**The minimum direct gaps of crystals that contain molybdenum**

The following table gives calculated values for 12 crystals that contain molybdenum: the minimum direct gaps, obtained with rev-vdW-DF2 in CP2K. These calculations use structures that had already been relaxed with r2SCAN+D3(BJ). The mean atomic mass in the table is fixed by the formula of each crystal, so no calculation is needed for it.

| crystal | mean atomic mass (u) | minimum direct gap (eV) |
|---|---|---|
| MoTeSe (P6_3mc) | 100.84 | 1.233 |
| MoSeS (Cm) | 68.99 | 1.387 |
| WMo2Se6 (Cm) | 94.40 | 1.466 |
| WMo3Te2S6 (Imm2) | 76.60 | 0.632 |
| Mo3TeSe5 (Cm) | 90.03 | 1.303 |
| WMoS4 (P-6m2) | 68.01 | 1.502 |
| WMoSe4 (C2/m) | 99.28 | 1.316 |
| WMo3Se2S6 (Imm2) | 68.50 | 1.067 |
| WMoSe3S (Pm) | 91.46 | 1.263 |
| WMoSe2S2 (Pm) | 83.64 | 1.139 |
| WMo3Se6S2 (Cm) | 84.14 | 1.287 |
| CdMoTeO6 (P-42_1m) | 47.99 | 3.244 |

Of the crystals in the table, CdMoTeO6 has the largest minimum direct gap (3.244 eV) and WMo3Te2S6 has the smallest minimum direct gap (0.632 eV). Comparing the minimum direct gap with the mean atomic mass, no clear pattern appears in these data. Among the crystals, 8 contain tungsten. Their mean minimum direct gap is 1.209 eV, while the other crystals have a mean of 1.792 eV.